Please find below the surface energy and mean nearest-neighbour distance of 12 films with (001) faces that contain molybdenum, which I calculated with PET-OMat-S in UPET 0.3.1.

\begin{tabular}{lrrrr}
\hline
crystal & crystal structure & film & surface energy (J/m²) & mean nearest-neighbour distance (Å) \\
\hline
SrMoO4(001) & I4\_1/a & 6.1 Å & 0.35 & 1.8997 \\
MoPbO4(001) & I4\_1/a & 9.0 Å & 0.22 & 1.9132 \\
Co2MoB4(001) & Immm & 12.4 Å & 2.28 & 1.9337 \\
CoMo2S4(001) & C2/m & 16.1 Å & 1.82 & 2.2809 \\
BaMoS4(001) & I4\_1/a & 4.1 Å & 0.13 & 2.3512 \\
Cr2MoSi6(001) & C222 & 6.4 Å & 1.75 & 2.4977 \\
MoSi2(001) & I4/mmm & 7.8 Å & 2.11 & 2.5399 \\
WMo2Si6(001) & C222 & 6.6 Å & 1.75 & 2.5437 \\
NbWMo(001) & Cmcm & 4.6 Å & 2.64 & 2.6362 \\
Mo(001) & bcc & 7.8 Å & 3.23 & 2.6499 \\
W2Mo(001) & I4/mmm & 9.4 Å & 3.88 & 2.6509 \\
WMo2(001) & Fmmm & 6.6 Å & 2.83 & 2.6786 \\
\hline
\end{tabular}

There is a general tendency for the mean nearest-neighbour distance to be larger where the surface energy is higher. An exception can be seen in Co2MoB4(001), whose surface energy (2.28 J/m²) is higher than that of WMo2Si6(001) (1.75 J/m²), while its mean nearest-neighbour distance (1.9337 Å) is smaller than that of WMo2Si6(001) (2.5437 Å). The mean surface energy is 2.77 J/m² for the 4 crystals that contain tungsten, against 1.49 J/m² for the rest.